# Densities for a set of crystals that contain hydrogen

This section reports densities of 17 crystals that contain hydrogen, computed with PBE in VASP 6.6.1. The mean atomic mass requires no calculation beyond the formula of each crystal.

```
crystal      structure  density (g/cm³)  mean atomic mass (u)
Ta4H3            I-43d            15.01                   104
Ti36H             C2/m             4.57                    47
CaInH             Pmmm             3.20                    52
TmH2          P6_3/mmc             9.06                    57
Al3H            P4/mmm             2.30                    20
LiH          NiAs type             0.90                     4
SnAs2H4N2         C2/m             4.17                    33
CoH3            P4/mmm             3.00                    15
CsH6            P6/mmm             1.28                    20
BeH2              R-3m             0.54                     4
Cu8H             Fm-3m             8.55                    57
Hf3H            P6_322            12.92                   134
Hf2H             F-43m             8.88                   119
Ti2H7            Fm-3m             3.43                    11
Li3H2               Cm             0.60                     5
NbH        zinc blende             7.09                    47
YbH3              Imm2             8.91                    44
```

- In this table the density is highest for Ta4H3 and lowest for BeH2, with values of 15.01 g/cm³ and 0.54 g/cm³.
- Crystals with a higher density tend to have a higher mean atomic mass as well, though not in every case.
- A counterexample is YbH3 against CaInH: its density is higher (8.91 g/cm³ against 3.20 g/cm³), but its mean atomic mass of 44 u is lower than the 52 u of CaInH.
- The volume per atom of CaInH is 27.0 Å³, against 8.2 Å³ for YbH3. This outweighs the heavier atoms of CaInH, so CaInH is the less dense of the two, density being mean atomic mass over volume per atom.
- Hf2H (density 8.88 g/cm³) and YbH3 (density 8.91 g/cm³) are nearly matched in density. Their mean atomic masses, 119 u and 44 u, are not.